Here we compare 7 crystals of space group R-3m that contain platinum by their c-axis product of resistivity and mean free path and minimum optical phonon frequency. Every value comes from a PBEsol calculation in the unnamed code.

| crystal | c-axis product of resistivity and mean free path (×10⁻¹⁶ Ω m²) | min. optical phonon at Γ (cm⁻¹) |
|---|---|---|
| AuPt | 10.82 | 68.48 |
| AgPt | 13.72 | 77.45 |
| PtSnO2 | 46.11 | 87.91 |
| Ta2Al3Pt | 14.44 | 89.39 |
| CuPt | 14.48 | 114.43 |
| CoPtO2 | 51636.42 | 161.75 |
| AlPt | 7.34 | 165.81 |

We find no obvious pattern linking the minimum optical phonon frequency to the c-axis product of resistivity and mean free path across the table.